# Crystals of space group Cc: formation energy, band gap and mean nearest-neighbour distance

For this comparison I took 10 crystals of space group Cc and calculated their formation energy, band gap and mean nearest-neighbour distance with PBE, using Quantum ESPRESSO 7.5. I include the mean atomic mass for reference. It depends only on the formula.

| crystal | mean atomic mass (u) | formation energy (eV/atom) | band gap (eV) | mean nearest-neighbour distance (Å) |
|---|---|---|---|---|
| Cd3Se2S | 87.87 | -0.624 | 0.608 | 2.6116 |
| GaIn2As3 | 87.35 | -0.267 | 0.000 | 2.5568 |
| LiAsSe2 | 59.95 | -0.560 | 0.690 | 2.4982 |
| Ga3AsP2 | 57.67 | -0.398 | 1.090 | 2.3976 |
| Ga3P2N | 47.52 | -0.326 | 0.905 | 2.1233 |
| YGaInN3 | 52.58 | -0.606 | 1.643 | 2.0585 |
| AlGaInN3 | 42.26 | -0.576 | 1.586 | 1.9613 |
| YAlO3 | 32.78 | -3.192 | 3.785 | 1.8400 |
| AlInO3 | 37.96 | -2.178 | 2.272 | 1.8389 |
| AlGaO3 | 28.94 | -2.332 | 3.132 | 1.8057 |

The largest mean nearest-neighbour distance in the table belongs to Cd3Se2S, at 2.6116 Å, and the smallest to AlGaO3, at 1.8057 Å. Crystals with a higher mean atomic mass mostly turn out to have a larger mean nearest-neighbour distance as well. The rule does not hold for YGaInN3 compared with Ga3P2N. Its mean atomic mass is higher (52.58 u versus 47.52 u), but its mean nearest-neighbour distance is smaller (2.0585 Å versus 2.1233 Å).

Band gaps calculated with PBE are usually smaller than measured ones.